### Computed band gaps for a set of crystals of space group Cm

Calculations with PBEsol in GPAW 26.7.0 yielded the band gaps of 8 crystals of space group Cm, which are listed below. Structural relaxation had been carried out beforehand using PBE. The values of the mean atomic mass derive from the formula of each crystal, not from the calculations.

| crystal | mean atomic mass (u) | band gap (eV) |
|---|---|---|
| FeNiB | 41.78 | 0.000 |
| Sc2AlInO6 | 32.77 | 3.419 |
| Ga3InBi2SbP | 111.84 | 0.000 |
| AlGa2N3 | 34.74 | 2.284 |
| Al2Ga3InSb6 | 92.38 | 0.000 |
| ScAlIn2O6 | 39.76 | 1.998 |
| ScAlGa2O6 | 30.74 | 2.995 |
| SiGe2Sn3C6 | 50.13 | 1.071 |

Averaged over the 3 crystals that contain oxygen, the band gap is 2.804 eV, and over the others 0.671 eV. Crystals with a higher mean atomic mass tend to have a smaller band gap. An exception is Sc2AlInO6: its mean atomic mass (32.77 u) is higher than that of ScAlGa2O6 (30.74 u), yet its band gap (3.419 eV) is larger than that of ScAlGa2O6 (2.995 eV).